**Electron affinity and minimum direct gap of films that contain indium**

The following table gathers 11 films that contain indium, together with their electron affinity and minimum direct gap as calculated at the HSE03 level in VASP 6.6.1. Before these calculations, all structures were relaxed with a different method, PBE.

| crystal | crystal structure | film | electron affinity (eV) | minimum direct gap (eV) |
|---|---|---|---|---|
| In2PN(11-20) | P3m1 | 9.7 Å | 4.71 | 0.67 |
| GaIn2SbAs2(010) | Imm2 | 6.5 Å | 4.06 | 1.05 |
| InP(10-10) | wurtzite | 14.5 Å | 4.02 | 1.40 |
| In2AsP(11-20) | P3m1 | 10.7 Å | 3.98 | 1.45 |
| GaInAs2(11-20) | P3m1 | 8.4 Å | 3.81 | 1.59 |
| In3Sb2As(100) | I-4m2 | 4.6 Å | 3.80 | 1.31 |
| InSb(110) | zinc blende | 4.7 Å | 3.61 | 1.76 |
| GaInSb2(11-20) | P3m1 | 4.5 Å | 3.60 | 1.78 |
| AlInSbAs(11-20) | R3m | 4.4 Å | 3.51 | 2.11 |
| Al2In3As4P(010) | Cm | 4.2 Å | 3.42 | 2.36 |
| In3AsP2(100) | I-4m2 | 4.3 Å | 3.36 | 2.18 |

The minimum direct gap ranges from 0.67 eV for In2PN(11-20) up to 2.36 eV for Al2In3As4P(010). On the whole, the minimum direct gap falls as the electron affinity rises: where the electron affinity is larger, the minimum direct gap is usually smaller. Not every pair follows the trend. Compare In2AsP(11-20) and In3Sb2As(100): the electron affinity is 3.98 eV for In2AsP(11-20) and 3.80 eV for In3Sb2As(100), while the minimum direct gap is 1.45 eV and 1.31 eV, so here the minimum direct gap is larger for the crystal whose electron affinity is larger.